Table of distance to the site's neighbours, change in volume per atom and substitution energy: tantalum-doped crystals that contain tin

This table holds the distance to the site's neighbours, change in volume per atom and substitution energy of 8 tantalum-doped crystals that contain tin. All values were computed in SevenNet 0.13.0 at the SevenNet-0 level.

```
crystal,crystal structure,defect,mean distance to neighbours (Å),change in volume (%),substitution energy (eV)
Nb3Sn,Pm-3n,"Ta-doped, cell of 32 atoms",3.10,-0.009,0.11
AuSn,NiAs type,"Ta-doped, cell of 32 atoms",2.74,-1.267,1.69
Si2Ge3Sn,P3m1,"Ta-doped, cell of 24 atoms",2.50,-1.886,1.67
SiSnC2,P3m1,"Ta-doped, cell of 36 atoms",2.05,-1.252,-2.49
SnO2,Pa-3,"Ta-doped, cell of 24 atoms",2.03,0.445,-3.50
GeSnO4,P-42_1m,"Ta-doped, cell of 24 atoms",2.02,0.850,-3.20
GeSn3O8,Immm,"Ta-doped, cell of 24 atoms",2.02,0.709,-3.37
Si2GeSnO8,Pm,"Ta-doped, cell of 48 atoms",2.00,-0.462,-3.90
```

On the whole, the distance to the site's neighbours rises with the substitution energy: where the substitution energy is higher, the distance to the site's neighbours tends to be larger too. This does not hold for Ta-doped GeSnO4 against Ta-doped SnO2. With −3.20 eV its substitution energy is higher than the −3.50 eV of Ta-doped SnO2, but its distance to the site's neighbours is smaller: 2.02 Å compared with 2.03 Å.

All defects here are neutral. Their energies refer to atoms exchanged with the pure elements.